### Density, formation energy and mean nearest-neighbour distance, calculated for crystals that contain silicon

Calculated with PBEsol in VASP 6.6.1, the density, formation energy and mean nearest-neighbour distance of 13 crystals that contain silicon are listed here.

\begin{tabular}{lrrr}
\hline
crystal & density (g/cm³) & formation energy (eV/atom) & mean nearest-neighbour distance (Å) \\
\hline
MnCo2Si (Heusler) & 7.8 & -0.4872 & 2.41 \\
Zr2NbSiO8 (P-4m2) & 5.7 & -2.8251 & 1.97 \\
HgSiBi2 (P3m1) & 7.9 & 0.3730 & 2.74 \\
NiSi (CsCl type) & 6.5 & -0.3866 & 2.43 \\
ZrTi2TaSi4Ge4 (C222) & 7.0 & -0.5454 & 2.59 \\
MgCu2SiS4 (Pmn2\_1) & 3.5 & -0.7484 & 2.21 \\
SiPbC2 (R3m) & 7.7 & 0.8253 & 1.97 \\
PdSiAs (half-Heusler) & 6.7 & -0.1755 & 2.57 \\
Mg4SiGe2SnN8 (P1) & 4.3 & -0.7983 & 1.89 \\
SiSn7 (P-43m) & 5.4 & 0.0542 & 2.71 \\
YScSi2O7 (C2/m) & 3.8 & -3.3081 & 1.73 \\
HfSi3O8 (P3m1) & 2.7 & -2.9447 & 1.64 \\
TiTaSi4 (P2/c) & 6.7 & -0.6233 & 2.52 \\
\hline
\end{tabular}

The density is highest for HgSiBi2 and lowest for HfSi3O8. A higher density tends to go with a higher formation energy, though not without exceptions. ZrTi2TaSi4Ge4 and SiSn7 go against this tendency. The density of ZrTi2TaSi4Ge4 is 7.0 g/cm³ and that of SiSn7 is 5.4 g/cm³, but the formation energy of ZrTi2TaSi4Ge4, -0.5454 eV/atom, is lower than that of SiSn7, 0.0542 eV/atom. Formation energy values of -0.4872 eV/atom for MnCo2Si and -0.1755 eV/atom for PdSiAs give another exception: the formation energy of MnCo2Si is lower, although its density is higher (7.8 g/cm³ against 6.7 g/cm³). Mean density: 4.1 g/cm³ for the 3 crystals that contain oxygen, 6.3 g/cm³ for the others.